## Density and formation energy in a set of crystals of space group I4/mmm that contain tin

All 11 crystals of space group I4/mmm that contain tin in the table were run with r2SCAN in the unnamed code, and the columns give density and formation energy.

```
crystal     density (g/cm³)  formation energy (eV/atom)
NiAuSn                12.00                       -0.07
Zn8SiGe2Sn             6.19                        0.11
CoAuSn                12.18                        0.17
AgAuSn                11.56                       -0.07
YScSn                  5.26                       -0.77
Ni4Sn2BiSb             9.12                        0.17
MoSn2                  9.49                        0.16
InCu4Sn2Sb             7.74                        0.25
Ag3Sn4                 8.24                        0.15
In2Sn3O6               6.61                       -1.11
Ag8Sn                 10.09                        0.01
```

There's no obvious connection between density and formation energy in these numbers.